Calculated mean nearest-neighbour distance and surface energy for films with (11-20) faces that contain carbon

I used UPET with PET-OMat-S to calculate the mean nearest-neighbour distance and surface energy of the 13 films with (11-20) faces that contain carbon in this table.

| crystal | crystal structure | film | mean nearest-neighbour distance (Å) | surface energy (J/m²) |
|---|---|---|---|---|
| In2TeC(11-20) | R3m | 3.9 Å | 2.31 | 0.349 |
| MgPbSeC(11-20) | R3m | 3.9 Å | 2.25 | 0.368 |
| YTaC2(11-20) | R-3m | 4.9 Å | 2.22 | 2.578 |
| TaNbC2(11-20) | R-3m | 4.7 Å | 2.18 | 2.974 |
| ScNbC2(11-20) | R-3m | 4.8 Å | 2.18 | 2.975 |
| ScTaC2(11-20) | R-3m | 4.8 Å | 2.17 | 3.192 |
| Si3Ge2C(11-20) | P3m1 | 5.5 Å | 2.16 | 0.698 |
| Ta2C(11-20) | CdI2 type | 4.6 Å | 2.11 | 3.279 |
| ScVC2(11-20) | R-3m | 4.6 Å | 2.05 | 2.628 |
| NbVC(11-20) | P3m1 | 4.5 Å | 2.02 | 2.867 |
| CrMoCN(11-20) | P3m1 | 8.3 Å | 1.99 | 2.072 |
| Ga3InC3(11-20) | P-6m2 | 6.9 Å | 1.98 | 1.242 |
| TaSi2C3(11-20) | P3m1 | 4.7 Å | 1.87 | 2.157 |

In this set, knowing the surface energy of a crystal tells me little about its mean nearest-neighbour distance. I split the table: the 5 crystals that contain tantalum average 2.836 J/m² in surface energy, the remaining ones 1.650 J/m². I get the highest surface energy for Ta2C(11-20), at 3.279 J/m², and the lowest surface energy for In2TeC(11-20), at 0.349 J/m².